Here are the substitution energy and maximum gap near the Fermi level of 8 tin-doped crystals. None of these values is taken from experiment: each comes from my own r2SCAN calculation in GPAW.

| crystal | crystal structure | defect | substitution energy (eV) | max. gap near the Fermi level (eV) |
|---|---|---|---|---|
| ZrCoSb | half-Heusler | Sn-doped, cell of 24 atoms | 1.21 | 1.10 |
| LuVO4 | I4_1/a | Sn-doped, cell of 24 atoms | 7.28 | 2.36 |
| GaAlAs2 | P3m1 | Sn-doped, cell of 36 atoms | 1.98 | 0.89 |
| InAlN2 | R3m | Sn-doped, cell of 28 atoms | 1.09 | 1.19 |
| Al2InP3 | P3m1 | Sn-doped, cell of 24 atoms | 2.23 | 1.07 |
| B | R-3m | Sn-doped, cell of 48 atoms | 7.83 | 1.05 |
| MgZn2CdO4 | Amm2 | Sn-doped, cell of 32 atoms | −0.02 | 1.47 |
| AlGeP | P3m1 | Sn-doped, cell of 24 atoms | 0.57 | 0.72 |

No clear tendency links the maximum gap near the Fermi level to the substitution energy among these crystals. Among these crystals, the maximum gap near the Fermi level of Sn-doped LuVO4 is largest, at 2.36 eV, while that of Sn-doped AlGeP is smallest, at 0.72 eV.